**Formation energy and band gap across a set of crystals of four elements**

For 11 crystals of four elements, the table gives formation energy and band gap as calculated with PBE in Quantum ESPRESSO. Only the formula is needed for the mean atomic mass, so this column is not a calculated result.

| crystal | structure | formation energy (eV/atom) | mean atomic mass (u) | band gap (eV) |
|---|---|---|---|---|
| GaInSnO5 | P2/m | −1.6669 | 48 | 1.269 |
| AlIn3As2P2 | Amm2 | −0.2969 | 73 | 0.378 |
| Na2MgSiO4 | Pc | −2.4532 | 20 | 3.776 |
| Li3LaSeC | P3m1 | −0.5903 | 42 | 1.646 |
| Y2TaNbO8 | P-4m2 | −3.1485 | 48 | 1.901 |
| LaGa2BO6 | R32 | −1.9912 | 39 | 1.200 |
| TiWMoC2 | R3m | −0.2563 | 70 | 0.000 |
| Sn6Te3Se2S | C2/m | −0.3459 | 107 | 0.000 |
| Sr2CaMoO6 | Fm-3m | −2.6327 | 41 | 2.064 |
| CaMgPt3O8 | R3m | −1.2752 | 60 | 1.412 |
| SrTi2SnO6 | Amm2 | −2.7264 | 40 | 1.859 |

In most cases, the band gap is smaller where the formation energy is higher. Compare Li3LaSeC with LaGa2BO6: Li3LaSeC has the higher formation energy, −0.5903 eV/atom against −1.9912 eV/atom, and still its band gap (1.646 eV) is larger than that of LaGa2BO6 (1.200 eV). For the 7 crystals that contain oxygen, the mean band gap comes to 1.926 eV. The other crystals give a mean of 0.506 eV.

Usually the band gaps from PBE fall below the measured ones.